The table below gives the Poisson's ratio, formation energy and bulk modulus of 12 crystals of three elements. All values come from MACE-MPA-0+D3(BJ) calculations carried out in MACE 0.3.16.

<table>
<tr><th>crystal</th><th>structure</th><th>Poisson's ratio</th><th>formation energy (eV/atom)</th><th>bulk modulus (GPa)</th></tr>
<tr><td>W3MoTe8</td><td>Pmm2</td><td>0.254</td><td>-0.138</td><td>45.48</td></tr>
<tr><td>Sb4Te3S3</td><td>P2_1/m</td><td>0.372</td><td>-0.205</td><td>23.82</td></tr>
<tr><td>GeSnSe4</td><td>C2/m</td><td>0.265</td><td>-0.297</td><td>28.71</td></tr>
<tr><td>Sn5Se2S8</td><td>P3m1</td><td>0.248</td><td>-0.518</td><td>38.03</td></tr>
<tr><td>Al8Se7S</td><td>Cm</td><td>0.267</td><td>-0.691</td><td>33.73</td></tr>
<tr><td>Al4Se3S</td><td>P3m1</td><td>0.258</td><td>-0.712</td><td>39.20</td></tr>
<tr><td>CoIrSi2</td><td>P2_1</td><td>0.326</td><td>-0.715</td><td>315.14</td></tr>
<tr><td>SnTeO4</td><td>Cmmm</td><td>0.352</td><td>-1.472</td><td>174.58</td></tr>
<tr><td>Cd2P2O7</td><td>C2/m</td><td>0.332</td><td>-2.115</td><td>104.98</td></tr>
<tr><td>TaSbO4</td><td>Cmmm</td><td>0.356</td><td>-2.254</td><td>157.55</td></tr>
<tr><td>HfGeO4</td><td>P2_12_12</td><td>0.317</td><td>-2.752</td><td>188.73</td></tr>
<tr><td>Zr3GeO8</td><td>C2/m</td><td>0.300</td><td>-3.070</td><td>187.70</td></tr>
</table>

For the bulk modulus, CoIrSi2 marks the upper end of the table at 315.14 GPa, and Sb4Te3S3 marks the lower end at 23.82 GPa. As a rule, though not without exception, the crystals with the higher formation energy show the lower bulk modulus. One exception concerns W3MoTe8 and Al8Se7S: W3MoTe8 has the higher formation energy, -0.138 eV/atom compared with -0.691 eV/atom, but its bulk modulus, 45.48 GPa, is higher than the 33.73 GPa of Al8Se7S. A near match in formation energy between Al4Se3S (-0.712 eV/atom) and CoIrSi2 (-0.715 eV/atom) does not carry over to the bulk modulus, which is 39.20 GPa for the one and 315.14 GPa for the other.